### Crystals of space group P-4m2: maximum zone-centre phonon frequency without LO shift and formation energy

The maximum zone-centre phonon frequency without LO shift and formation energy below were calculated for 15 crystals of space group P-4m2 with MACE-MPA-0, using MACE.

```
crystal     max. phonon at Γ, no LO shift (cm⁻¹)  formation energy (eV/atom)
Mn2Au3Ir3                                  209.4                       0.068
GaInAs2                                    228.6                      -0.278
NbFeCo3Cu3                                 237.7                       0.069
GaSbP2                                     261.6                       0.020
ZrSnS4                                     298.6                      -0.727
AlSbAs2                                    320.4                      -0.019
Ga2PN                                      355.8                      -0.234
ScZnAuC2                                   405.6                       0.742
RbScZnN2                                   428.2                      -0.610
ZnCuO2                                     459.5                      -1.006
ScNbO4                                     612.6                      -3.042
Zr3NbO8                                    616.5                      -3.234
Zr2TaGeO8                                  666.8                      -2.807
HfNbGe2O8                                  702.7                      -2.318
AlInB2N4                                   951.0                      -0.513
```

Of all entries, ScZnAuC2 has the highest formation energy (0.742 eV/atom) and Zr3NbO8 the lowest formation energy (-3.234 eV/atom). A higher maximum zone-centre phonon frequency without LO shift tends to go with a lower formation energy. Not all crystals follow this. ScZnAuC2 has a higher maximum zone-centre phonon frequency without LO shift than GaInAs2 (405.6 cm⁻¹ against 228.6 cm⁻¹) but a higher formation energy (0.742 eV/atom against -0.278 eV/atom). Likewise, AlInB2N4 has a higher maximum zone-centre phonon frequency without LO shift than ScNbO4 (951.0 cm⁻¹ against 612.6 cm⁻¹), yet its formation energy is higher, at -0.513 eV/atom against -3.042 eV/atom. The 5 crystals that contain oxygen have a mean formation energy of -2.481 eV/atom, the others one of -0.148 eV/atom.